## Mean nearest-neighbour distance and work function of sheets that contain tungsten, calculated values

Calculations with PBEsol in Quantum ESPRESSO supply the mean nearest-neighbour distance and work function of the 11 sheets that contain tungsten shown below.

| crystal | mean nearest-neighbour distance (Å) | work function (eV) |
|---|---|---|
| W3MoTe8 | 2.74 | 4.46 |
| TiWTe4 | 2.73 | 4.96 |
| WMo3Te8 | 2.73 | 4.49 |
| Pt2WTe6 | 2.70 | 4.13 |
| WMoTe2S2 | 2.52 | 4.85 |
| Pt2WSe6 | 2.51 | 4.56 |
| NbWSe2S2 | 2.45 | 5.66 |
| TiWSe2S2 | 2.45 | 5.69 |
| VWSe2S2 | 2.39 | 5.59 |
| Pt2WS6 | 2.38 | 5.01 |
| Pt2WO6 | 2.00 | 7.09 |

- The largest mean nearest-neighbour distance in the table belongs to W3MoTe8 (2.74 Å). The smallest is that of Pt2WO6 (2.00 Å).
- In general, a larger mean nearest-neighbour distance is accompanied by a smaller work function, though the relation is not strict.
- The tendency does not hold for TiWSe2S2 and Pt2WS6. With a mean nearest-neighbour distance of 2.45 Å, TiWSe2S2 lies above Pt2WS6 at 2.38 Å, yet the work function of TiWSe2S2 is larger, with 5.69 eV against 5.01 eV.